Calculated density and lattice parameter a for crystals of space group P3m1 that contain bromine

The table lists density and lattice parameter a for 8 crystals of space group P3m1 that contain bromine. We compute every value with PET-OMat-S+D3(BJ), running UPET 0.3.1.

| crystal | density (g/cm³) | a (Å) |
|---|---|---|
| Mg2BrCl3 | 2.83 | 3.676 |
| Zn2BrCl3 | 3.94 | 3.612 |
| Mg2IBr3 | 4.09 | 3.911 |
| TiPBr | 4.22 | 3.490 |
| Zn2PBr | 4.28 | 3.983 |
| Zn4P2IBr | 4.52 | 4.015 |
| Cd2AsBr | 5.07 | 4.472 |
| AgAuBr2 | 7.34 | 4.183 |

Lattice parameter a and density tend to move together here: a larger lattice parameter a usually comes with a higher density. Compare Mg2BrCl3 with TiPBr. With 3.676 Å against 3.490 Å, Mg2BrCl3 has the larger lattice parameter a, yet its density of 2.83 g/cm³ comes out lower than the 4.22 g/cm³ we find for TiPBr. The lattice parameter a runs from 3.490 Å for TiPBr up to 4.472 Å for Cd2AsBr.